We calculated density and volume per atom for 16 crystals of two elements with r2SCAN+D3(BJ) in the unnamed plane-wave code, and the results are collected in the table below.

```
crystal             density (g/cm³)  volume per atom (Å³)
Hf2Si (I4/mcm)                11.65                 18.29
WSe2 (P6_3/mmc)                9.34                 20.26
PbTe (CsCl type)               8.95                 31.06
PbTe (rock salt)               8.13                 34.20
PbS (WC type)                  7.52                 26.41
InSe (rock salt)               6.50                 24.76
SnTe (rock salt)               6.46                 31.65
CrB (rock salt)                5.92                  8.81
SnSe2 (CdI2 type)              5.82                 26.30
InSe (R3m)                     5.44                 29.58
CdS (zinc blende)              4.83                 24.81
SnTe (zinc blende)             4.50                 45.41
TiSi (Cmmm)                    4.49                 14.04
CaO (rock salt)                3.42                 13.61
KBr (rock salt)                2.81                 35.22
SiO2 (P6_422)                  2.45                 13.57
```

- Knowing the density of a crystal here tells you little about its volume per atom.
- As a reminder, density = mean atomic mass / volume per atom. In u and Å³ this comes out in g/cm³ after multiplying by 1.6605.
- Crystals that contain lead (3 of them) average 8.20 g/cm³ in density, compared with 5.66 g/cm³ for the remainder.
- For SnTe (zinc blende) and TiSi the density is almost equal (4.50 g/cm³ vs. 4.49 g/cm³), whereas the volume per atom is clearly different (45.41 Å³ vs. 14.04 Å³).